**A look at Fermi velocity and formation energy in crystals that contain rhenium**

For 8 crystals that contain rhenium, the Fermi velocity and formation energy shown below come from calculations with PBEsol, run in VASP 6.6.1. The column for mean atomic mass is the exception here: it is read off the formula, not computed.

```json
[
  {"crystal": "CoCuRePb (F-43m)", "mean atomic mass (u)": 129, "mean Fermi velocity (×10⁵ m/s)": 2.47, "formation energy (eV/atom)": 0.779},
  {"crystal": "CrRe2 (P-3m1)", "mean atomic mass (u)": 141, "mean Fermi velocity (×10⁵ m/s)": 4.39, "formation energy (eV/atom)": 0.197},
  {"crystal": "AlRe3 (R-3m)", "mean atomic mass (u)": 146, "mean Fermi velocity (×10⁵ m/s)": 4.68, "formation energy (eV/atom)": 0.088},
  {"crystal": "TaReW2 (F-43m)", "mean atomic mass (u)": 184, "mean Fermi velocity (×10⁵ m/s)": 4.94, "formation energy (eV/atom)": -0.141},
  {"crystal": "ZrNbRe2 (C2/m)", "mean atomic mass (u)": 139, "mean Fermi velocity (×10⁵ m/s)": 6.13, "formation energy (eV/atom)": -0.109},
  {"crystal": "TaRe2 (I4/mmm)", "mean atomic mass (u)": 184, "mean Fermi velocity (×10⁵ m/s)": 6.39, "formation energy (eV/atom)": -0.087},
  {"crystal": "ReW3 (R-3m)", "mean atomic mass (u)": 184, "mean Fermi velocity (×10⁵ m/s)": 6.53, "formation energy (eV/atom)": 0.055},
  {"crystal": "NbRe (Cmmm)", "mean atomic mass (u)": 140, "mean Fermi velocity (×10⁵ m/s)": 7.09, "formation energy (eV/atom)": -0.159}
]
```

CoCuRePb tops the list for formation energy with 0.779 eV/atom, while NbRe comes last with -0.159 eV/atom. By and large, the higher the Fermi velocity, the lower the formation energy. Not every pair fits. With a Fermi velocity of 6.53 ×10⁵ m/s, ReW3 is ahead of TaReW2 at 4.94 ×10⁵ m/s, but its formation energy of 0.055 eV/atom is higher than the -0.141 eV/atom of TaReW2.